## Calculated density of states near the Fermi level and Fermi velocity for crystals that contain cobalt

Here we compare density of states near the Fermi level and Fermi velocity for 6 crystals that contain cobalt. The values come from calculations with vdW-DF2, run in SIESTA. Structure relaxation was done separately, with r2SCAN. The formula fixes the mean atomic mass. It is not an output of the calculations.

\begin{tabular}{lrrrr}
\hline
crystal & structure & DOS within 0.2 eV of the Fermi level (states/eV per atom) & mean atomic mass (u) & mean Fermi velocity (×10⁵ m/s) \\
\hline
FeCo2Pb & Heusler & 1.168 & 95 & 1.945 \\
TaCo3 & Cu3Au type & 0.915 & 89 & 2.652 \\
CoCuAgSn & Pmmm & 0.659 & 87 & 3.695 \\
InFeCo2 & Heusler & 0.361 & 72 & 5.413 \\
GaFeCo2 & Heusler & 0.251 & 61 & 6.604 \\
ZnFeCo2 & Heusler & 0.744 & 60 & 2.652 \\
\hline
\end{tabular}

As a rule, a higher density of states near the Fermi level goes with a lower Fermi velocity. Some crystals may not follow it. Compare the two ends. GaFeCo2 shows the highest Fermi velocity, 6.604 ×10⁵ m/s. FeCo2Pb shows the lowest Fermi velocity, 1.945 ×10⁵ m/s.